# Point defects in crystals that contain phosphorus: distance to the site's neighbours and change in volume per atom

The table that follows gathers 20 point defects in crystals that contain phosphorus together with their distance to the site's neighbours and change in volume per atom. The values are not measured but calculated, with r2SCAN as implemented in the unnamed plane-wave code.

```json
[
  {"crystal": "AlGaIn2P4", "crystal structure": "Cm", "defect": "12.5% C", "mean distance to neighbours (Å)": 2.133, "change in volume (%)": -6.27},
  {"crystal": "Ga2AsP", "crystal structure": "Pm", "defect": "Si-doped, cell of 24 atoms", "mean distance to neighbours (Å)": 2.391, "change in volume (%)": -0.26},
  {"crystal": "Ca3Au3Sb2P", "crystal structure": "P-6", "defect": "25% S", "mean distance to neighbours (Å)": 3.001, "change in volume (%)": -0.24},
  {"crystal": "GaP", "crystal structure": "zinc blende", "defect": "Pt-doped, cell of 54 atoms", "mean distance to neighbours (Å)": 2.323, "change in volume (%)": -0.21},
  {"crystal": "In2AsP", "crystal structure": "P3m1", "defect": "16.7% Si", "mean distance to neighbours (Å)": 2.627, "change in volume (%)": -0.21},
  {"crystal": "Zn3P2", "crystal structure": "P4_2/nmc", "defect": "As-doped, cell of 40 atoms", "mean distance to neighbours (Å)": 2.410, "change in volume (%)": 0.62},
  {"crystal": "TaNbP2", "crystal structure": "Pc", "defect": "Se-doped, cell of 32 atoms", "mean distance to neighbours (Å)": 2.592, "change in volume (%)": 0.63},
  {"crystal": "Ru2PS2Br", "crystal structure": "P2_1", "defect": "Te-doped, cell of 24 atoms", "mean distance to neighbours (Å)": 2.554, "change in volume (%)": 0.64},
  {"crystal": "WP2", "crystal structure": "C2/m", "defect": "Se-doped, cell of 36 atoms", "mean distance to neighbours (Å)": 2.702, "change in volume (%)": 0.95},
  {"crystal": "CaCuP", "crystal structure": "P6_3/mmc", "defect": "Pd-doped, cell of 24 atoms", "mean distance to neighbours (Å)": 2.384, "change in volume (%)": 1.10},
  {"crystal": "In4SbAs2P", "crystal structure": "Amm2", "defect": "12.5% Sn", "mean distance to neighbours (Å)": 2.776, "change in volume (%)": 1.22},
  {"crystal": "Ga2PN", "crystal structure": "P3m1", "defect": "Se-doped, cell of 36 atoms", "mean distance to neighbours (Å)": 2.425, "change in volume (%)": 1.51},
  {"crystal": "Cu3PSe4", "crystal structure": "I-42m", "defect": "Sb-doped, cell of 40 atoms", "mean distance to neighbours (Å)": 2.567, "change in volume (%)": 2.11},
  {"crystal": "Li2PNO2", "crystal structure": "Cmc2_1", "defect": "25% C", "mean distance to neighbours (Å)": 1.728, "change in volume (%)": 2.30},
  {"crystal": "AlP", "crystal structure": "zinc blende", "defect": "6.25% Te", "mean distance to neighbours (Å)": 2.705, "change in volume (%)": 2.50},
  {"crystal": "In4As2PN", "crystal structure": "Cm", "defect": "S-doped, cell of 32 atoms", "mean distance to neighbours (Å)": 2.694, "change in volume (%)": 3.55},
  {"crystal": "In6SbAs2P3", "crystal structure": "P31m", "defect": "16.7% Pb", "mean distance to neighbours (Å)": 2.811, "change in volume (%)": 3.92},
  {"crystal": "Ga3B4P7", "crystal structure": "I-4m2", "defect": "12.5% Al", "mean distance to neighbours (Å)": 2.300, "change in volume (%)": 4.26},
  {"crystal": "In3P2N", "crystal structure": "P3m1", "defect": "S-doped, cell of 24 atoms", "mean distance to neighbours (Å)": 2.686, "change in volume (%)": 4.61},
  {"crystal": "Al4Ga3P7", "crystal structure": "R3m", "defect": "14.3% Sn", "mean distance to neighbours (Å)": 2.647, "change in volume (%)": 4.94}
]
```

The distance to the site's neighbours ranges from 1.728 Å for Li2PNO2 with 25% C to 3.001 Å for Ca3Au3Sb2P with 25% S. I have looked for a pattern linking distance to the site's neighbours and change in volume per atom in these data and found none that is clear. The 3 crystals that contain antimony have a mean distance to the site's neighbours of 2.863 Å, the others one of 2.463 Å.